Here we look at 11 crystals of space group Fm-3m. For each one, the longitudinal speed of sound, shear modulus and Debye temperature were computed with PET-OMAD-S, using UPET 0.3.1, and the results are collected in the table.

```json
[
  {"crystal": "CrMo3", "longitudinal speed of sound (km/s)": 6.16, "shear modulus (GPa)": 88.0, "elastic Debye temperature (K)": 412},
  {"crystal": "Nb3Mo", "longitudinal speed of sound (km/s)": 4.89, "shear modulus (GPa)": 36.6, "elastic Debye temperature (K)": 262},
  {"crystal": "LiPd7", "longitudinal speed of sound (km/s)": 4.67, "shear modulus (GPa)": 51.1, "elastic Debye temperature (K)": 299},
  {"crystal": "Cu6AuPd", "longitudinal speed of sound (km/s)": 4.58, "shear modulus (GPa)": 55.5, "elastic Debye temperature (K)": 319},
  {"crystal": "Nb3W", "longitudinal speed of sound (km/s)": 4.44, "shear modulus (GPa)": 34.5, "elastic Debye temperature (K)": 229},
  {"crystal": "Pd6SnPb", "longitudinal speed of sound (km/s)": 4.29, "shear modulus (GPa)": 56.6, "elastic Debye temperature (K)": 282},
  {"crystal": "LiPt7", "longitudinal speed of sound (km/s)": 4.18, "shear modulus (GPa)": 85.2, "elastic Debye temperature (K)": 285},
  {"crystal": "K2InAgCl6", "longitudinal speed of sound (km/s)": 3.76, "shear modulus (GPa)": 9.6, "elastic Debye temperature (K)": 195},
  {"crystal": "Ta3V", "longitudinal speed of sound (km/s)": 3.69, "shear modulus (GPa)": 23.1, "elastic Debye temperature (K)": 165},
  {"crystal": "BaSrPb6", "longitudinal speed of sound (km/s)": 2.39, "shear modulus (GPa)": 15.0, "elastic Debye temperature (K)": 131},
  {"crystal": "Rb2SeBr6", "longitudinal speed of sound (km/s)": 2.28, "shear modulus (GPa)": 7.0, "elastic Debye temperature (K)": 134}
]
```

A crystal with a higher Debye temperature will, more often than not, also have a higher shear modulus. The trend breaks for LiPd7 and Pd6SnPb: LiPd7 has a higher Debye temperature (299 K, against 282 K for Pd6SnPb), but the shear modulus of LiPd7 is lower, at 51.1 GPa against 56.6 GPa. Of all the crystals listed, CrMo3 has the highest shear modulus and Rb2SeBr6 the lowest shear modulus, with 88.0 GPa and 7.0 GPa.